Calculated mean nearest-neighbour distance, net spin moment per atom and work function of films with (100) faces

Here 11 films with (100) faces are set out with their mean nearest-neighbour distance, net spin moment per atom and work function. None of these figures is measured: each was computed with PBE in VASP.

```
crystal          crystal structure                    film  mean nearest-neighbour distance (Å)  net moment per atom (μB)  work function (eV)
Co2PtRuSi4(100)                  –  9 Å, Pt at the surface                               2.3289                     0.154               4.834
FeNi2(100)                  I4/mmm                   5.0 Å                               2.4172                     1.420               4.371
Fe4Ni(100)                    C2/m                  17.5 Å                               2.4331                     2.239               4.087
FeNi6(100)                    C2/m                   8.2 Å                               2.4384                     0.966               4.714
CoCu(100)                     C2/m                  12.3 Å                               2.4419                     0.818               4.835
SrCoNiAs2(100)               I-4m2                   6.0 Å                               2.4640                     0.000               3.810
CoIrRu(100)                   Imm2                   5.4 Å                               2.5056                     0.554               4.744
Ni4Pt3(100)                   C2/m                  16.0 Å                               2.5290                     0.569               5.224
Ni2Rh3(100)                   C2/m                  11.3 Å                               2.5466                     0.282               4.809
Mn2FeSn(100)                  Ama2                   6.4 Å                               2.5619                     2.178               4.314
CaMnBi2(100)                P4/nmm                   4.6 Å                               2.9370                     1.006               3.889
```

In this table there is no clear relation between the mean nearest-neighbour distance and the work function. At one end of the range of mean nearest-neighbour distances stands CaMnBi2(100), with 2.9370 Å. At the other end is Co2PtRuSi4(100), with 2.3289 Å. Compare CoCu(100) and SrCoNiAs2(100). Their mean nearest-neighbour distances are nearly equal (2.4419 Å and 2.4640 Å), whereas the work function is 4.835 eV for the one and 3.810 eV for the other.